# Boron vacancies: defect formation energy, density of states near the Fermi level and outward shift of the neighbours

The table lists the defect formation energy, density of states near the Fermi level and outward shift of the neighbours of 12 boron vacancies, calculated with PBE in VASP 6.6.1.

| crystal | crystal structure | defect | defect formation energy (eV) | DOS within 0.4 eV of the Fermi level (states/eV per atom) | mean outward shift of neighbours (Å) |
|---|---|---|---|---|---|
| CoNiB2 | Amm2 | B vacancy (site 1 of 2), cell of 23 atoms | 0.57 | 0.49 | −0.03 |
| OsB2 | Pmmn | B vacancy, cell of 23 atoms | 0.90 | 0.19 | −0.07 |
| YB6 | Pm-3m | B vacancy, cell of 27 atoms | 2.34 | 0.15 | −0.06 |
| Zn3BN3 | P4/mmm | B vacancy, cell of 27 atoms | 4.32 | 0.28 | 0.36 |
| Ru2B3 | P6_3/mmc | B vacancy (3-fold site), cell of 39 atoms | 1.14 | 0.25 | −0.07 |
| ScVB4 | Pmmm | B vacancy (site 1 of 2), cell of 23 atoms | 3.25 | 0.30 | 0.02 |
| VB2 | P6/mmm | B vacancy, cell of 23 atoms | 0.92 | 0.38 | −0.04 |
| LiB2C4 | Cmmm | B vacancy, cell of 27 atoms | 3.08 | 0.12 | 0.11 |
| TaWB2 | R-3m | B vacancy, cell of 27 atoms | 0.30 | 0.28 | 0.05 |
| LiGeB4 | Pmmm | B vacancy (site 1 of 2), cell of 23 atoms | 1.15 | 0.20 | 0.28 |
| CrWB8 | C2/m | B vacancy (site 1 of 4), cell of 29 atoms | 2.82 | 0.26 | 0.04 |
| GaB5PN5 | P3m1 | B vacancy (site 1 of 5), cell of 47 atoms | −0.11 | 0.04 | 0.09 |

Sorting by the outward shift of the neighbours does not give any clear pattern in the density of states near the Fermi level. Highest value of density of states near the Fermi level: the B vacancy in CoNiB2, 0.49 states/eV per atom. Lowest value: the B vacancy in GaB5PN5, 0.04 states/eV per atom.

All defects are taken as neutral. Their energies are given for exchange of atoms with the pure elements.